**Notes on minimum direct gaps in crystals of space group P3m1**

Calculated minimum direct gaps for 8 crystals of space group P3m1 (LDA, GPAW 26.7.0 with local orbitals). Geometries: taken from a prior relaxation with r2SCAN. Mean atomic mass comes straight from the formula, not from the calculations.

| crystal | minimum direct gap (eV) | mean atomic mass (u) |
|---|---|---|
| TiSi2GeO8 | 4.4 | 25.4 |
| HfSi2GeO8 | 4.3 | 36.3 |
| ZrSi2GeO8 | 4.3 | 29.0 |
| Mg2SeS | 2.5 | 39.9 |
| AlGa2P3 | 1.8 | 43.2 |
| Si7Ge | 0.8 | 33.7 |
| AlGa2As3 | 0.6 | 65.2 |
| Si4GeSn | 0.3 | 50.6 |

Of all entries, TiSi2GeO8 shows the largest minimum direct gap (4.4 eV) and Si4GeSn the smallest (0.3 eV). Where the mean atomic mass is higher, the minimum direct gap tends to be smaller. Mg2SeS goes against this: its mean atomic mass is higher than that of Si7Ge (39.9 u against 33.7 u), yet its minimum direct gap of 2.5 eV is larger than the 0.8 eV of Si7Ge. Averaged over the 3 crystals that contain oxygen, the minimum direct gap is 4.3 eV. The remaining crystals average 1.2 eV.